**Computed band gaps across crystals of space group Pnnm**

The table lists band gaps for 7 crystals of space group Pnnm, calculated with HSE06 in PySCF 2.15.1. These calculations use structures relaxed earlier with r2SCAN. Mean atomic masses come from the chemical formulas, not from the calculations.

```json
[
  {"crystal": "MgCl2", "band gap (eV)": 5.9, "mean atomic mass (u)": 32},
  {"crystal": "CaCl2", "band gap (eV)": 6.9, "mean atomic mass (u)": 37},
  {"crystal": "FeS2", "band gap (eV)": 2.2, "mean atomic mass (u)": 40},
  {"crystal": "SrCl2", "band gap (eV)": 6.6, "mean atomic mass (u)": 53},
  {"crystal": "RuP2", "band gap (eV)": 1.1, "mean atomic mass (u)": 54},
  {"crystal": "RuAs2", "band gap (eV)": 1.1, "mean atomic mass (u)": 84},
  {"crystal": "RuSb2", "band gap (eV)": 0.5, "mean atomic mass (u)": 115}
]
```

The band gap is largest for CaCl2, at 6.9 eV, and smallest for RuSb2, at 0.5 eV. As a rule, where the mean atomic mass is higher, the band gap is smaller. Compare CaCl2 with MgCl2: the mean atomic mass of CaCl2 is higher at 37 u (against 32 u), but its band gap of 6.9 eV is larger than the 5.9 eV of MgCl2. Averaged over the 3 crystals that contain chlorine, the band gap is 6.5 eV. The others average 1.2 eV.